Crystals that contain titanium: longitudinal speeds of sound

Listed below are 13 crystals that contain titanium with their longitudinal speeds of sound. The values were calculated in SevenNet at the SevenNet-l3i5 level. The column of mean atomic mass was derived from the formulas alone.

```
crystal	mean atomic mass (u)	longitudinal speed of sound (km/s)
TiAl3O6 (R3)	22	9.5
TiAlO3 (R3c)	25	8.7
TiCrC2 (R-3m)	31	8.7
SrTiO3 (cubic perovskite)	37	7.8
Ti2AlCu (Pmmm)	47	5.8
TiMoP2 (Imm2)	51	6.7
HfTiVN3 (P-3m1)	53	6.7
HfTiMo2Si8 (Pm)	54	6.3
ZrTi2Pb3O9 (P-3m1)	64	5.1
Ti2SnPb3O9 (P-3m1)	65	5.2
HfTiBr6 (Fm-3m)	88	3.8
BaTiTe3 (P6_3/mmc)	114	2.8
TiW6 (C2/m)	164	4.6
```

The highest longitudinal speed of sound in the table, 9.5 km/s, was found for TiAl3O6. The lowest, 2.8 km/s, was found for BaTiTe3. Where the mean atomic mass was higher, the longitudinal speed of sound was usually lower. One counterexample was HfTiVN3, whose mean atomic mass of 53 u was higher than that of Ti2AlCu, at 47 u. Its longitudinal speed of sound, 6.7 km/s, was nevertheless higher than the 5.8 km/s found for Ti2AlCu. Of the crystals in the table, 3 contain aluminium. Their longitudinal speed of sound averaged 8.0 km/s, whereas the others averaged 5.8 km/s.